# Table of density, effective hole mass, formation energy and mean nearest-neighbour distance for crystals of space group P-4m2

With VASP, the density, effective hole mass, formation energy and mean nearest-neighbour distance were computed at the SCAN level for 9 crystals of space group P-4m2, which are collected in the following table.

| crystal | density (g/cm³) | hole mass (mₑ) | formation energy (eV/atom) | mean nearest-neighbour distance (Å) |
|---|---|---|---|---|
| InBN2 | 6.4 | 0.340 | -0.1016 | 1.7810 |
| ZnPbTe2 | 6.0 | 0.395 | -0.2506 | 2.7830 |
| Al2SbAs | 4.0 | 0.213 | -0.3666 | 2.5331 |
| AlIn5P6 | 4.4 | 0.209 | -0.3906 | 2.5060 |
| ScBN2 | 3.6 | 1.307 | -0.8672 | 1.7765 |
| ScInN2 | 5.2 | 1.116 | -0.9816 | 2.1216 |
| ZnBeS2 | 3.4 | 0.458 | -1.0802 | 2.1779 |
| YNbO4 | 6.0 | 1.399 | -3.2251 | 2.0915 |
| LuNbO4 | 8.2 | 1.503 | -3.2908 | 2.0618 |

- At the upper end of the range of effective hole mass lies LuNbO4 with 1.503 mₑ. At the lower end lies AlIn5P6 with 0.209 mₑ.
- A tendency is seen for the effective hole mass to be smaller where the formation energy is higher.
- One deviation is found for InBN2 and AlIn5P6. The formation energy is -0.1016 eV/atom for InBN2 and -0.3906 eV/atom for AlIn5P6, while the effective hole mass is 0.340 mₑ and 0.209 mₑ, so the effective hole mass of InBN2 is larger despite its higher formation energy.